Values of mean nearest-neighbour distance and maximum atomic spin moment in a set of films with (001) faces

All entries in the table come from PBEsol calculations in GPAW 26.7.0 and give the mean nearest-neighbour distance and maximum atomic spin moment of 6 films with (001) faces.

| crystal | crystal structure | film | mean nearest-neighbour distance (Å) | max. spin moment of an atom (μB) |
|---|---|---|---|---|
| Ni2Rh3(001) | – | 9 Å, Ni at the surface | 2.5366 | 0.7 |
| CrB(001) | Cmcm | 7.2 Å | 1.9350 | 1.3 |
| MnP(001) | Pnma | 8.7 Å | 2.2554 | 2.0 |
| Fe(001) | fcc | 5.5 Å | 2.4188 | 2.6 |
| MnTe2(001) | Pa-3 | 12.6 Å | 2.5669 | 3.1 |
| MnAu2(001) | I4/mmm | 8.7 Å | 2.7469 | 3.9 |

The largest mean nearest-neighbour distance in the table belongs to MnAu2(001) (2.7469 Å), the smallest mean nearest-neighbour distance to CrB(001) (1.9350 Å). Crystals with a larger maximum atomic spin moment tend to have a larger mean nearest-neighbour distance as well. Compared with Ni2Rh3(001), MnP(001) has a larger maximum atomic spin moment (2.0 μB versus 0.7 μB) and yet a smaller mean nearest-neighbour distance (2.2554 Å versus 2.5366 Å).